### Density of states at the Fermi level and maximum atomic spin moment for a set of crystals that contain cobalt

Below are 15 crystals that contain cobalt. Their density of states at the Fermi level and maximum atomic spin moment were calculated using PBEsol as implemented in FLEUR MaX-R8.1. Note on the columns: the mean atomic mass is taken from the formula, not calculated.

```
crystal   structure  DOS at the Fermi level (states/eV per atom)  max. spin moment of an atom (μB)  mean atomic mass (u)
MnCoNi6      P4/mmm                                          1.2                             3.142                    58
FeCo4Pt3     I4/mmm                                          1.1                             2.923                   110
MgCoO2         R-3m                                          0.7                             2.570                    29
FeCo           Cmm2                                          1.0                             2.540                    57
MnFe2Co      P4/mmm                                          1.1                             2.291                    56
Mn2FeCo      P4/mmm                                          0.9                             2.239                    56
NbMnTlCo      F-43m                                          1.2                             2.191                   103
MnCoSb4        P2/m                                          0.4                             2.080                   100
CrCoSb4        P2/m                                          0.4                             1.913                   100
Co4N          Pm-3m                                          1.5                             1.895                    50
CoRh        WC type                                          1.2                             1.888                    81
CoRhRu         P3m1                                          1.3                             1.377                    88
CoIrRu         P3m1                                          1.2                             1.295                   117
HfVCoSi2      I-4m2                                          0.6                             0.776                    69
Ta4CoRu      P4/mmm                                          1.0                             0.346                   147
```

The values give no clear sign that maximum atomic spin moment and density of states at the Fermi level are connected in this set. CrCoSb4 and Co4N have nearly the same maximum atomic spin moment (1.913 μB and 1.895 μB) but clearly different densities of states at the Fermi level (0.4 states/eV per atom and 1.5 states/eV per atom).